The table below gives the band gap and mean nearest-neighbour distance of 13 films that contain lead. All values were calculated with PBE in VASP.

```
crystal          crystal structure                     film  band gap (eV)  mean nearest-neighbour distance (Å)
KPb2(110)                        –  11 Å, Pb at the surface            0.0                                3.279
PbBi(001)                        –  13 Å, Pb at the surface            0.0                                3.165
TiSnPb2O6(010)                Amm2                    8.0 Å            2.2                                2.023
Pb2TeSe(11-20)                R-3m                    9.0 Å            1.0                                2.939
Mg2Al3Pb(11-20)                  –   9 Å, Pb at the surface            0.0                                2.858
Pb2SeS(11-20)                 R-3m                    6.5 Å            0.0                                2.940
Cs2PbCl6(111)                Fm-3m                    6.3 Å            1.6                                2.816
PbF2(111)                 fluorite                    6.9 Å            4.5                                2.449
Mg6CdPb(0001)                    –  10 Å, Pb at the surface            0.0                                3.118
PbSb2O6(11-20)               P-31m                    8.1 Å            2.3                                2.020
Si2Ge3Pb(100)                I-4m2                    8.2 Å            0.0                                2.535
SnPb2Bi3(100)                    –   9 Å, Pb at the surface            0.0                                3.140
GePb2C(10-10)               P6_3mc                   10.7 Å            0.0                                2.435
```

- There is a tendency for the mean nearest-neighbour distance to be smaller when the band gap is larger.
- Compare Pb2TeSe(11-20) with GePb2C(10-10). The band gap of Pb2TeSe(11-20) is larger (1.0 eV against 0.0 eV), while its mean nearest-neighbour distance is larger (2.939 Å against 2.435 Å), contrary to the tendency.
- The largest mean nearest-neighbour distance in the table belongs to KPb2(110), at 3.279 Å. The smallest belongs to PbSb2O6(11-20), at 2.020 Å.